# Calculated minimum direct gap, ionisation energy and electron affinity for films that contain oxygen

This table collects calculated minimum direct gap, ionisation energy and electron affinity for 8 films that contain oxygen. The calculations used PW91 and were carried out in Quantum ESPRESSO 7.5. The calculations use geometries relaxed earlier with PBEsol.

| crystal | crystal structure | film | minimum direct gap (eV) | ionisation energy (eV) | electron affinity (eV) |
|---|---|---|---|---|---|
| Bi2SeO2(100) | I4/mmm | 3.9 Å | 1.57 | 4.98 | 3.41 |
| Ta2O5(010) | Cmmm | 13.0 Å | 2.02 | 5.65 | 4.65 |
| Hf3Sn3Se4O8(010) | – | 7 Å, Se at the surface | 0.96 | 5.80 | 5.22 |
| ZrTiO4(100) | – | 10 Å, O at the surface | 2.68 | 6.42 | 4.01 |
| Zr5Ti5Se2O18(100) | – | 10 Å, Se at the surface | 2.13 | 6.93 | 4.80 |
| BeO(11-20) | wurtzite | 8.1 Å | 6.00 | 7.41 | 1.41 |
| HfSnO4(010) | – | 7 Å, O at the surface | 2.36 | 7.75 | 5.42 |
| GeO2(100) | P4_32_12 | 10.0 Å | 3.12 | 8.36 | 5.24 |

As a rule, the ionisation energy rises as the minimum direct gap rises, although individual crystals deviate. Compare Bi2SeO2(100) and Hf3Sn3Se4O8(010): the minimum direct gap is 1.57 eV for Bi2SeO2(100) and 0.96 eV for Hf3Sn3Se4O8(010), so Bi2SeO2(100) has the larger minimum direct gap. Its ionisation energy is nevertheless lower, at 4.98 eV against 5.80 eV. Crystals that contain selenium, 3 in total, average 5.90 eV in ionisation energy, compared with 7.12 eV for the remaining ones. Across the table, GeO2(100) is at the top end of the ionisation energy range with 8.36 eV, and Bi2SeO2(100) is at the bottom end with 4.98 eV.